Here are 10 crystals of two elements with their mean nearest-neighbour distance and density, calculated with PET-OMat-S+D3(BJ) using UPET 0.3.1. The average atomic mass column needs no calculation beyond the formula itself.

```
crystal  structure  mean atomic mass (u)  mean nearest-neighbour distance (Å)  density (g/cm³)
CdI2          P3m1                122.07                                3.001            5.673
Bi2S3         Pnma                102.83                                2.695            7.068
SI2         rutile                 95.29                                2.693            4.224
Ag2S          Cmcm                 82.60                                2.455            7.247
TeO2        Pmc2_1                 53.20                                1.906            5.781
SiS2        rutile                 30.74                                2.233            3.013
Li2P3         C2/m                 21.36                                2.260            1.973
MgO       wurtzite                 20.15                                1.975            2.820
SiO2      I4_1/amd                 20.03                                1.768            3.840
CaB6         Pm-3m                 14.99                                1.848            2.507
```

On the whole, the mean atomic mass rises with the density in this table. Ag2S and CdI2 go the other way. The density is 7.247 g/cm³ for Ag2S and 5.673 g/cm³ for CdI2, so higher for Ag2S, but the mean atomic mass of Ag2S is lower, 82.60 u against 122.07 u. It may look odd that CdI2 is less dense than Ag2S when its atoms are heavier. They just take up more room, 35.7 Å³ per atom against 18.9 Å³, and density is mass divided by that volume. Comparing TeO2 with SI2 also breaks the pattern. With 5.781 g/cm³, TeO2 has the higher density of the two (against 4.224 g/cm³ for SI2), while its mean atomic mass of 53.20 u is lower than the 95.29 u of SI2. The lower density of SI2 comes entirely from the space its atoms occupy. Each takes 37.5 Å³ on average, while those of TeO2 take 15.3 Å³, and this difference outweighs the heavier atoms of SI2. CdI2 and TeO2 have nearly the same density (5.673 g/cm³ and 5.781 g/cm³), but clearly different values of the mean atomic mass: 122.07 u against 53.20 u.